Crystals that contain boron: effective hole mass, formation energy and minimum direct gap

I run PBE calculations in VASP for 7 crystals that contain boron, and the table shows the resulting effective hole mass, formation energy and minimum direct gap.

```json
[
  {"crystal": "AlB3N4 (P-43m)", "hole mass (mₑ)": 0.7, "formation energy (eV/atom)": -0.96, "minimum direct gap (eV)": 3.6},
  {"crystal": "Al3Ga2BN6 (Cm)", "hole mass (mₑ)": 0.7, "formation energy (eV/atom)": -0.89, "minimum direct gap (eV)": 3.3},
  {"crystal": "Sc2PbB2S7 (R32)", "hole mass (mₑ)": 1.4, "formation energy (eV/atom)": -0.87, "minimum direct gap (eV)": 2.2},
  {"crystal": "AlB2PN2 (I-4m2)", "hole mass (mₑ)": 0.4, "formation energy (eV/atom)": -0.59, "minimum direct gap (eV)": 1.2},
  {"crystal": "B4P3N (R3m)", "hole mass (mₑ)": 0.3, "formation energy (eV/atom)": -0.27, "minimum direct gap (eV)": 0.9},
  {"crystal": "B3P2N (P3m1)", "hole mass (mₑ)": 0.4, "formation energy (eV/atom)": -0.23, "minimum direct gap (eV)": 0.6},
  {"crystal": "InB2PN2 (P3m1)", "hole mass (mₑ)": 0.3, "formation energy (eV/atom)": -0.04, "minimum direct gap (eV)": 0.3}
]
```

Sorted by formation energy, the crystals come out in exactly the reverse order of the sorting by minimum direct gap, with no exception. The crystals that contain phosphorus (4 of them) have a mean formation energy of -0.28 eV/atom, the others one of -0.91 eV/atom. The formation energy ranges from -0.96 eV/atom for AlB3N4 up to -0.04 eV/atom for InB2PN2.